Calculations with PBE in Quantum ESPRESSO were carried out for 10 sheets that contain tellurium. The table lists the resulting mean nearest-neighbour distance and density of states near the Fermi level.

| crystal | mean nearest-neighbour distance (Å) | DOS within 0.2 eV of the Fermi level (states/eV per atom) |
|---|---|---|
| ZrSnTe4 | 2.927 | 0.358 |
| HfSnTe4 | 2.912 | 0.328 |
| HfTe2 | 2.901 | 0.225 |
| CrMoPb2Te6 | 2.814 | 0.712 |
| CrBi2Te2S2 | 2.804 | 0.558 |
| ScSbTe2Se2 | 2.780 | 0.365 |
| HfTeSe2 | 2.685 | 0.107 |
| CrMoGe2Te6 | 2.627 | 0.239 |
| NbTeS | 2.593 | 1.155 |
| GePbTeC | 2.288 | 0.226 |

The mean nearest-neighbour distance was largest for ZrSnTe4 (2.927 Å) and smallest for GePbTeC (2.288 Å). No clear relation between the density of states near the Fermi level and the mean nearest-neighbour distance was found in this table. A pair with almost equal density of states near the Fermi level but distinct mean nearest-neighbour distance was HfTe2 and GePbTeC: 0.225 states/eV per atom and 0.226 states/eV per atom, against 2.901 Å and 2.288 Å.